For 6 crystals of three elements, density, basal-plane lattice thermal conductivity at 300 K and Grüneisen parameter were computed. The method was PET-OMAD-S, and the program was UPET. The table shows the results.

| crystal | structure | density (g/cm³) | basal-plane lattice thermal conductivity at 300 K (W/(m K)) | Grüneisen parameter at 300 K |
|---|---|---|---|---|
| B3AsN2 | I-4m2 | 4.6 | 136.62 | 1.0 |
| LiNbO3 | R3c | 4.7 | 3.67 | 1.2 |
| AlGa2As3 | I-4m2 | 4.7 | 28.59 | 0.6 |
| CaCdF4 | P4/mmm | 4.8 | 3.72 | 1.9 |
| YTlSe2 | R-3m | 6.7 | 1.31 | 2.0 |
| RbTlO2 | R-3m | 8.0 | 4.15 | 1.7 |

Crystals with a higher basal-plane lattice thermal conductivity at 300 K mostly have a smaller Grüneisen parameter. B3AsN2 does not follow this. Its basal-plane lattice thermal conductivity at 300 K is higher than that of AlGa2As3, 136.62 W/(m K) against 28.59 W/(m K). Yet its Grüneisen parameter is larger: 1.0 against 0.6. The basal-plane lattice thermal conductivity at 300 K is almost equal for LiNbO3 (3.67 W/(m K)) and CaCdF4 (3.72 W/(m K)). The Grüneisen parameter is not: 1.2 for LiNbO3, 1.9 for CaCdF4. YTlSe2 has the largest Grüneisen parameter in the table, 2.0. The smallest Grüneisen parameter belongs to AlGa2As3, with 0.6.